This table reports the lattice parameter a and maximum zone-centre phonon frequency without LO shift of 7 crystals of space group P3_221, calculated with PBEsol using Quantum ESPRESSO. No calculation is involved in the mean atomic mass, which follows from the composition given by the formula.

```json
[
  {"crystal": "Se", "a (Å)": 4.03, "max. phonon at Γ, no LO shift (cm⁻¹)": 200.12, "mean atomic mass (u)": 79.0},
  {"crystal": "S", "a (Å)": 4.42, "max. phonon at Γ, no LO shift (cm⁻¹)": 472.28, "mean atomic mass (u)": 32.1},
  {"crystal": "SnO2", "a (Å)": 5.22, "max. phonon at Γ, no LO shift (cm⁻¹)": 752.68, "mean atomic mass (u)": 50.2},
  {"crystal": "GeO2", "a (Å)": 4.98, "max. phonon at Γ, no LO shift (cm⁻¹)": 902.82, "mean atomic mass (u)": 34.9},
  {"crystal": "TiO2", "a (Å)": 5.71, "max. phonon at Γ, no LO shift (cm⁻¹)": 973.72, "mean atomic mass (u)": 26.6},
  {"crystal": "SiO2", "a (Å)": 4.95, "max. phonon at Γ, no LO shift (cm⁻¹)": 1138.09, "mean atomic mass (u)": 20.0},
  {"crystal": "CO2", "a (Å)": 4.03, "max. phonon at Γ, no LO shift (cm⁻¹)": 1174.85, "mean atomic mass (u)": 14.7}
]
```

Crystals with a higher maximum zone-centre phonon frequency without LO shift tend to have a lower mean atomic mass. This does not hold for SnO2 compared with S. With a higher maximum zone-centre phonon frequency without LO shift, 752.68 cm⁻¹ versus 472.28 cm⁻¹, SnO2 nonetheless has a higher mean atomic mass, 50.2 u versus 32.1 u. The lowest maximum zone-centre phonon frequency without LO shift is found for Se (200.12 cm⁻¹), the highest maximum zone-centre phonon frequency without LO shift for CO2 (1174.85 cm⁻¹). Going down the group of the exchanged element, the maximum zone-centre phonon frequency without LO shift drops with every step (CO2 1174.85 cm⁻¹, SiO2 1138.09 cm⁻¹, GeO2 902.82 cm⁻¹, SnO2 752.68 cm⁻¹).